## Crystals of three elements: band gaps

Calculated values (HSE06, the unnamed code) of the band gaps are listed for 9 crystals of three elements. Structures: relaxed with PBEsol before these calculations. The mean atomic mass is not a calculated result. It follows from the formula.

| crystal | band gap (eV) | mean atomic mass (u) |
|---|---|---|
| CrRu3N4 (P-6m2) | 0.0 | 51.4 |
| Ti2SnO6 (C222) | 5.2 | 34.5 |
| BaMn2Pb2 (I4/mmm) | 0.0 | 132.3 |
| AlCuO2 (P6_3/mmc) | 3.5 | 30.6 |
| YAlN2 (P4/mmm) | 1.5 | 36.0 |
| TiGeO3 (P4mm) | 2.7 | 33.7 |
| BaMn2In2 (I4/mmm) | 0.0 | 95.4 |
| ScGaN2 (P4/mmm) | 0.7 | 35.7 |
| MnAg2N2 (P-3m1) | 0.0 | 59.7 |

Of the crystals, 3 contain oxygen. Their mean band gap is 3.8 eV, against 0.4 eV for the others. The band gap tends to be smaller where the mean atomic mass is higher. Counterexample: Ti2SnO6 and AlCuO2. Mean atomic mass: 34.5 u and 30.6 u. Band gap: 5.2 eV and 3.5 eV. So Ti2SnO6 has the higher mean atomic mass and yet the larger band gap.